## Crystals that contain indium: calculated minimum direct gap and effective hole mass

This table gives the minimum direct gap and effective hole mass of 17 crystals that contain indium, as obtained from PBE+D3(BJ) calculations carried out in CP2K. The crystal structures used here had been relaxed beforehand with PBEsol.

```
crystal      structure  minimum direct gap (eV)  hole mass (mₑ)
Al2GaInO6           Cm                     3.01             3.6
Zn2Al3InO8        R-3m                     2.98             1.8
AlGaInN3          P3m1                     0.80             0.6
Ga5InN6             Cm                     1.28             0.4
Al4InP5            R3m                     2.05             0.4
Ga2InN3             R3                     0.86             0.3
Al4InAs3P2         R3m                     1.16             0.3
Al2GaIn2P5          Cm                     1.67             0.3
AlGaInP3            Cm                     1.69             0.2
AlGaInP3          Imm2                     1.50             0.2
Ga2InP3             R3                     0.96             0.2
AlGaIn4P6           Cm                     1.03             0.2
Al2Ga3InAs6       P31m                     0.46             0.1
In7AsP6            R3m                     0.33             0.1
AlIn5As2P4          Cm                     0.52             0.1
AlIn5As3P3        P3m1                     0.35             0.1
Al2GaIn2Sb5         Cm                     0.41             0.1
```

- In most cases, a larger effective hole mass goes together with a larger minimum direct gap.
- A comparison of AlGaInN3 with AlGaInP3 (Cm) runs against this tendency: AlGaInN3 has a larger effective hole mass (0.6 mₑ against 0.2 mₑ), and yet its minimum direct gap, 0.80 eV, is smaller than the 1.69 eV of AlGaInP3 (Cm).
- Of all entries, Al2GaInO6 shows the largest minimum direct gap, at 3.01 eV, while In7AsP6 shows the smallest minimum direct gap, at 0.33 eV.

Not all of these crystals are necessarily possible to make. Calculations like these cannot settle that, and some are known only on paper.